**Computed band gap, ionisation energy and electron affinity for a set of films with (001) faces**

The following table reports the band gap, ionisation energy and electron affinity of 8 films with (001) faces. All values were computed at the r2SCAN level with VASP 6.6.1. The structures entering these calculations had been optimized with LDA.

| crystal | crystal structure | film | band gap (eV) | ionisation energy (eV) | electron affinity (eV) |
|---|---|---|---|---|---|
| SiO2(001) | P4_12_12 | 10.3 Å | 4.39 | 8.233 | 3.84 |
| AgTcO4(001) | I4_1/a | 11.1 Å | 1.25 | 6.969 | 5.72 |
| ZrHfO4(001) | P2_1/c | 10.7 Å | 4.15 | 6.821 | 2.67 |
| HfO2(001) | rutile | 6.4 Å | 4.90 | 6.735 | 1.83 |
| RbAgF2(001) | – | 11 Å, Ag at the surface | 2.31 | 6.607 | 4.29 |
| TiO2(001) | P4_2/mnm | 8.8 Å | 2.93 | 6.603 | 3.67 |
| RbKF2(001) | – | 11 Å, K at the surface | 6.11 | 6.460 | 0.35 |
| SrS(001) | rock salt | 8.9 Å | 2.88 | 4.676 | 1.80 |

The highest ionisation energy in the table is that of SiO2(001), at 8.233 eV, whereas SrS(001), at 4.676 eV, has the lowest. The data suggest that the ionisation energy is generally higher in crystals whose electron affinity is larger. An exception is RbAgF2(001): its electron affinity (4.29 eV) is larger than that of ZrHfO4(001) (2.67 eV), yet its ionisation energy (6.607 eV) is lower than that of ZrHfO4(001) (6.821 eV). A further exception is found for TiO2(001) and HfO2(001). Although TiO2(001) has the larger electron affinity (3.67 eV against 1.83 eV), its ionisation energy is lower than that of HfO2(001) (6.603 eV against 6.735 eV).